### Computed minimum optical phonon frequency, volume per atom, density and maximum zone-centre phonon frequency without LO shift for crystals of space group Cmc2_1 that contain oxygen

Calculations with r2SCAN in the unnamed code supply the minimum optical phonon frequency, volume per atom, density and maximum zone-centre phonon frequency without LO shift of 7 crystals of space group Cmc2_1 that contain oxygen, which the following table sets side by side.

```
crystal	min. optical phonon at Γ (cm⁻¹)	volume per atom (Å³)	density (g/cm³)	max. phonon at Γ, no LO shift (cm⁻¹)
MgZrTiO5	96.29	12.40	4.073	755.2
Li2GeO3	155.40	10.56	3.526	809.9
LaTaO4	54.45	13.69	7.763	828.4
YTaO4	72.36	13.11	7.048	890.3
ScTaO4	48.15	12.64	6.348	966.6
Si2N2O	184.74	11.87	2.804	1081.8
Li2PNO2	202.66	9.51	2.645	1108.8
```

The table shows an opposing tendency: a higher minimum optical phonon frequency usually goes with a lower density. The trend does not hold for LaTaO4 and ScTaO4. The minimum optical phonon frequency of LaTaO4 (54.45 cm⁻¹) exceeds that of ScTaO4 (48.15 cm⁻¹), while the density of LaTaO4 (7.763 g/cm³) is higher than the 6.348 g/cm³ of ScTaO4. Among the crystals, 3 contain tantalum. Their mean minimum optical phonon frequency is 58.32 cm⁻¹, against 159.77 cm⁻¹ for all the others. The minimum optical phonon frequency ranges from 48.15 cm⁻¹ for ScTaO4 up to 202.66 cm⁻¹ for Li2PNO2.